## Calculated values of minimum direct gaps for crystals of space group Pm that contain oxygen

Calculations with HSE06 in VASP yield the minimum direct gaps for 13 crystals of space group Pm that contain oxygen. These values make up the table. The structures used here come from an earlier relaxation with r2SCAN. The mean atomic mass in the table comes from the chemical formula, not from the calculations.

| crystal | mean atomic mass (u) | minimum direct gap (eV) |
|---|---|---|
| ZrHfGe2O8 | 45.2 | 5.82 |
| HfTi2SiO8 | 35.9 | 3.34 |
| TaNbO5 | 50.6 | 3.62 |
| Mg2ZnCdO4 | 36.3 | 2.71 |
| Zr2HfSiO8 | 43.1 | 4.47 |
| ZrHfSn2O8 | 52.9 | 4.61 |
| HfTi3O8 | 37.5 | 4.76 |
| Ta2NbVO10 | 47.6 | 3.02 |
| HfSi2GeO8 | 36.3 | 3.71 |
| ZrHfSi2O8 | 37.8 | 6.07 |
| Zr2TiPb3O9 | 66.4 | 4.14 |
| Nb2VSbO10 | 37.0 | 2.21 |
| ZnGa2In2CdO8 | 48.2 | 2.54 |

The minimum direct gap is largest for ZrHfSi2O8 (6.07 eV). It is smallest for Nb2VSbO10 (2.21 eV). The mean atomic mass does not follow the minimum direct gap in any evident way. The series ZrHfSi2O8 6.07 eV, ZrHfGe2O8 5.82 eV, ZrHfSn2O8 4.61 eV replaces one element by its heavier homologues. Each replacement lowers the minimum direct gap.